Oxygen vacancies: outward shift of the neighbours, defect formation energy and maximum shift of a host atom

Below are the calculated outward shift of the neighbours, defect formation energy and maximum shift of a host atom of 9 oxygen vacancies. All values were obtained with r2SCAN in the unnamed plane-wave code.

| crystal | crystal structure | defect | mean outward shift of neighbours (Å) | defect formation energy (eV) | max. shift of a host atom (Å) |
|---|---|---|---|---|---|
| ZnH2O2 | – | O vacancy, sheet, cell of 34 atoms | -1.102 | 3.57 | 1.10 |
| Si3GeO8 | Cmmm | O vacancy (site 3 of 3), cell of 23 atoms | -0.167 | 5.21 | 0.66 |
| Zr3NbO8 | Pmm2 | O vacancy (site 3 of 6), cell of 23 atoms | -0.147 | 5.46 | 0.33 |
| LuScSi2O7 | C2 | O vacancy (site 2 of 4), cell of 32 atoms | -0.179 | 6.46 | 0.18 |
| SrTiO3 | I4/mcm | O vacancy (4-fold site), cell of 39 atoms | 0.059 | 5.74 | 0.15 |
| LuScTa2O8 | C2 | O vacancy (site 2 of 4), cell of 23 atoms | -0.024 | 6.16 | 0.10 |
| Hf2CO | R-3m | O vacancy, cell of 27 atoms | -0.031 | 4.70 | 0.09 |
| SiO2 | P4_2/mnm | O vacancy, cell of 23 atoms | -0.045 | 2.59 | 0.08 |
| Tl2O | – | O vacancy, sheet, cell of 35 atoms | -0.015 | 2.56 | 0.05 |

- Crystals with a larger outward shift of the neighbours tend to have a smaller maximum shift of a host atom.
- The tendency does not hold for the O vacancy in SrTiO3 and the O vacancy in SiO2. Although the O vacancy in SrTiO3 has the larger outward shift of the neighbours, 0.059 Å compared with -0.045 Å, its maximum shift of a host atom of 0.15 Å is larger than the 0.08 Å of the O vacancy in SiO2.
- The largest maximum shift of a host atom in the table belongs to the O vacancy in ZnH2O2, at 1.10 Å. The smallest maximum shift of a host atom belongs to the O vacancy in Tl2O, at 0.05 Å.

The defect energies refer to neutral defects and to exchange of atoms with the pure elements.